## Calculated distance to the site's neighbours, substitution energy and change in volume per atom of point defects in crystals that contain tellurium

For 11 point defects in crystals that contain tellurium, the distance to the site's neighbours, substitution energy and change in volume per atom below were calculated with PET-OMat-S+D3(BJ) in UPET 0.3.1.

| crystal | crystal structure | defect | mean distance to neighbours (Å) | substitution energy (eV) | change in volume (%) |
|---|---|---|---|---|---|
| BiSb3Te6 | P1 | I-doped, cell of 30 atoms | 3.32 | -0.418 | 0.4 |
| Sb4Te3Se3 | P-1 | Sn-doped, cell of 30 atoms | 3.02 | -0.411 | -0.2 |
| Al2CdTe4 | I-4 | Pb-doped, cell of 35 atoms | 3.01 | 1.287 | 2.1 |
| Zn2TeSe | P2 | Br-doped, cell of 24 atoms | 2.83 | 0.195 | 1.9 |
| MgTe | R3m | Bi-doped, cell of 42 atoms | 2.76 | 2.280 | 0.5 |
| MoTeS | Cm | Sc-doped, cell of 27 atoms | 2.75 | -1.031 | 0.8 |
| Ga4TeSe2S | P3m1 | Bi-doped, cell of 32 atoms | 2.75 | 1.225 | -0.2 |
| Al2TeSe | P3m1 | Zn-doped, cell of 32 atoms | 2.52 | 0.533 | -0.4 |
| GaTlTeSe | P-6m2 | As-doped, cell of 32 atoms | 2.47 | 0.878 | -1.6 |
| MgZn5Te3S3 | Pm | Cu-doped, cell of 24 atoms | 2.46 | 0.963 | -1.4 |
| Ga4Te2SeS | P3m1 | Zn-doped, cell of 32 atoms | 2.44 | 0.215 | -1.0 |

The substitution energy gives no clear guide to the distance to the site's neighbours here. Of these, Bi-doped MgTe has the highest substitution energy (2.280 eV) and Sc-doped MoTeS the lowest substitution energy (-1.031 eV).

The defects are neutral, and their energies are for atoms exchanged with the pure elements.